## Table of density and volume per atom for crystals with the rock-salt structure

I used Quantum ESPRESSO with vdW-DF-cx to calculate the density and volume per atom of 7 crystals with the rock-salt structure. The table collects the results. The mean atomic mass in the table is not a calculated result. It follows from the formula.

| crystal | density (g/cm³) | volume per atom (Å³) | mean atomic mass (u) |
|---|---|---|---|
| HfC | 12.82 | 12.3 | 95 |
| GeO | 5.63 | 13.1 | 44 |
| NaI | 3.68 | 33.8 | 75 |
| GaS | 4.80 | 17.6 | 51 |
| SnO | 6.92 | 16.2 | 67 |
| CaO | 3.41 | 13.7 | 28 |
| CdO | 8.17 | 13.0 | 64 |

I find that a higher density usually goes with a smaller volume per atom here. I note GaS and CaO as one departure from the rule. The density of GaS (4.80 g/cm³) is higher than that of CaO (3.41 g/cm³), and still its volume per atom, 17.6 Å³, is larger than 13.7 Å³.

Although the atoms of GaS take up more room than those of CaO, GaS has the higher density, because its mean atomic mass is 51 u compared with 28 u. Separating out the 4 crystals that contain oxygen gives a mean volume per atom of 14.0 Å³ for them and 21.2 Å³ for the rest.